# Calculated volume per atom, density and band gap of crystals that contain magnesium

Calculated values of volume per atom, density and band gap for 15 crystals that contain magnesium are collected in the table. The calculations used PBE+D3(BJ) in VASP.

| crystal | volume per atom (Å³) | density (g/cm³) | band gap (eV) |
|---|---|---|---|
| MgCl2 (Ibam) | 25.8 | 2.05 | 5.02 |
| MgO (rock salt) | 9.3 | 3.61 | 4.80 |
| Mg2Br3Cl (Cm) | 25.4 | 3.53 | 4.59 |
| MgS (P6_3mc) | 22.2 | 2.11 | 3.56 |
| Mg3As2 (Pn-3m) | 23.0 | 3.22 | 0.76 |
| MgSn2O3 (Cmm2) | 17.2 | 4.98 | 0.70 |
| MgSn5O6 (Pm) | 17.5 | 5.66 | 0.60 |
| MgHgSe2 (P-6m2) | 29.3 | 5.43 | 0.25 |
| Mg2Cd3Sn3O8 (P4mm) | 16.1 | 5.61 | 0.00 |
| MgPbSe2 (P-6m2) | 32.7 | 4.95 | 0.00 |
| MgSnSb2 (R3m) | 34.1 | 4.70 | 0.00 |
| Mg2CdPb (F-43m) | 23.9 | 6.39 | 0.00 |
| MgSnN2 (R3m) | 14.1 | 5.02 | 0.00 |
| MgCu2 (P6/mmm) | 13.7 | 6.12 | 0.00 |
| MgCuPI (R3m) | 22.0 | 4.63 | 0.00 |

As a rule, a larger band gap goes with a lower density in this table. MgSn5O6 runs against this: its band gap is larger than that of MgPbSe2 (0.60 eV against 0.00 eV), yet its density, 5.66 g/cm³, is higher than the 4.95 g/cm³ of MgPbSe2.